Calculated lattice parameter a and formation energy for 13 crystals of space group P-62m are given in the table. The calculations used optB88-vdW as implemented in SIESTA 5.4.2. Unlike the other columns, the mean atomic mass is taken from the formula rather than from any calculation.

| crystal | a (Å) | formation energy (eV/atom) | mean atomic mass (u) |
|---|---|---|---|
| Cs3NbAl2C3 | 6.210 | 0.24 | 64.6 |
| Zr3Cu4Pb2 | 6.747 | -0.05 | 104.7 |
| Zr3Cu3AuPb2 | 6.765 | -0.12 | 119.5 |
| Zr3CuAu3Pb2 | 7.235 | -0.15 | 149.2 |
| Zr3Au4Pb2 | 8.221 | -0.21 | 164.0 |
| HfMnB | 6.229 | -0.57 | 81.4 |
| HfFeB | 6.228 | -0.64 | 81.7 |
| HfCoB | 6.082 | -0.71 | 82.7 |
| TiCoSi | 6.057 | -0.75 | 45.0 |
| HfRuB | 6.540 | -0.77 | 96.8 |
| TiIrSi | 6.356 | -0.92 | 89.4 |
| Hf3As2S3 | 7.205 | -1.27 | 97.7 |
| Hf3P2S3 | 7.136 | -1.32 | 86.7 |

As a rule, though not without exceptions, a larger lattice parameter a goes together with a higher mean atomic mass in this table. This does not hold for HfMnB and HfCoB. Although the lattice parameter a of HfMnB is larger (6.229 Å compared with 6.082 Å), its mean atomic mass is lower (81.4 u compared with 82.7 u). For the 3 crystals that contain gold, the lattice parameter a averages 7.407 Å. The remaining crystals average 6.479 Å. Zr3CuAu3Pb2 and Hf3As2S3 are practically equal in lattice parameter a (7.235 Å, 7.205 Å) yet differ clearly in mean atomic mass (149.2 u, 97.7 u). Of the crystals listed, Zr3Au4Pb2 has the largest lattice parameter a, at 8.221 Å, while TiCoSi has the smallest, at 6.057 Å.